### Calculated change in volume per atom, distance to the site's neighbours and maximum gap near the Fermi level for point defects in crystals that contain silicon

Calculations with PBEsol in GPAW provide the change in volume per atom, distance to the site's neighbours and maximum gap near the Fermi level of the 16 point defects in crystals that contain silicon compiled below.

| crystal | crystal structure | defect | change in volume (%) | mean distance to neighbours (Å) | max. gap near the Fermi level (eV) |
|---|---|---|---|---|---|
| CdSiP2 | I-42d | 25% Zn | −2.57 | 2.401 | 1.2 |
| Si3Ge | Pmma | 25% P | −2.41 | 2.328 | 0.4 |
| SiGe4 | C2/m | 16.7% Ga | 0.51 | 2.434 | 0.2 |
| SiSnC2 | P3m1 | Pb-doped, cell of 48 atoms | 0.56 | 2.186 | 0.8 |
| Si3Ge2 | R3m | Ga-doped, cell of 30 atoms | 0.58 | 2.420 | 0.4 |
| Si2Ge | P3m1 | Ga-doped, cell of 24 atoms | 0.61 | 2.427 | 0.3 |
| Cs2SiF6 | Fm-3m | Ga-doped, cell of 36 atoms | 0.69 | 1.923 | 6.9 |
| Si2GeN4 | Imma | O-doped, cell of 28 atoms | 0.95 | 2.017 | 1.7 |
| Si5Ge | Cm | 16.7% Sb | 1.01 | 2.577 | 0.3 |
| SiC | R3m | Bi-doped, +2% biaxial strain in the (111) plane, cell of 32 atoms | 1.26 | 2.166 | 1.3 |
| Si11Ge | Pmm2 | Mg-doped, cell of 24 atoms | 1.89 | 2.756 | 0.3 |
| SiGe | P3m1 | Bi-doped, cell of 36 atoms | 1.94 | 2.673 | 0.2 |
| Si3SnC4 | P3m1 | Sb-doped, cell of 32 atoms | 2.72 | 2.107 | 0.9 |
| Si3N4 | I-43d | S-doped, cell of 28 atoms | 4.48 | 2.128 | 2.9 |
| Zr3Si3N8 | R3 | Ge-doped, cell of 28 atoms | 5.04 | 2.390 | 0.6 |
| SiGeN2O | Cm | 25% S | 16.16 | 2.294 | 1.8 |

Among the entries, the largest distance to the site's neighbours belongs to Mg-doped Si11Ge, at 2.756 Å, and the smallest to Ga-doped Cs2SiF6, at 1.923 Å. Across the table, maximum gap near the Fermi level and distance to the site's neighbours tend to run in opposite directions: crystals with a larger maximum gap near the Fermi level mostly have a smaller distance to the site's neighbours. The tendency does not hold for SiGeN2O with 25% S relative to Sb-doped Si3SnC4: with 1.8 eV against 0.9 eV, SiGeN2O with 25% S has the larger maximum gap near the Fermi level, but its distance to the site's neighbours of 2.294 Å is larger than that of Sb-doped Si3SnC4, 2.107 Å.